**Table of mean nearest-neighbour distance and surface energy for films with (11-20) faces**

The mean nearest-neighbour distance and surface energy of 9 films with (11-20) faces were calculated with CHGNet 0.3.0 in the chgnet package and are tabulated below.

| crystal | crystal structure | film | mean nearest-neighbour distance (Å) | surface energy (J/m²) |
|---|---|---|---|---|
| SrPbTe2(11-20) | R-3m | 4.7 Å | 3.0778 | 0.226 |
| Al2CO(11-20) | P-6m2 | 6.9 Å | 1.9343 | 0.826 |
| RbSmTe2(11-20) | R-3m | 4.6 Å | 3.1671 | 0.296 |
| PbSb2O6(11-20) | P-31m | 8.1 Å | 2.0221 | 0.760 |
| NiSb(11-20) | NiAs type | 7.8 Å | 2.5535 | 0.538 |
| AlIn3N4(11-20) | P3m1 | 8.6 Å | 2.0366 | 0.678 |
| GaAlP2(11-20) | P3m1 | 11.5 Å | 2.3563 | 0.441 |
| BN(11-20) | wurtzite | 10.2 Å | 1.5233 | 1.227 |
| Cd2Hg2SeS3(11-20) | P3m1 | 8.5 Å | 2.5377 | 0.117 |

The mean nearest-neighbour distance ranges from 1.5233 Å for BN(11-20) to 3.1671 Å for RbSmTe2(11-20). The surface energy broadly runs against the mean nearest-neighbour distance: crystals whose mean nearest-neighbour distance is larger mostly have a lower surface energy. The tendency does not hold for RbSmTe2(11-20) and Cd2Hg2SeS3(11-20): the mean nearest-neighbour distance of RbSmTe2(11-20) is larger (3.1671 Å against 2.5377 Å), while its surface energy is higher (0.296 J/m² against 0.117 J/m²).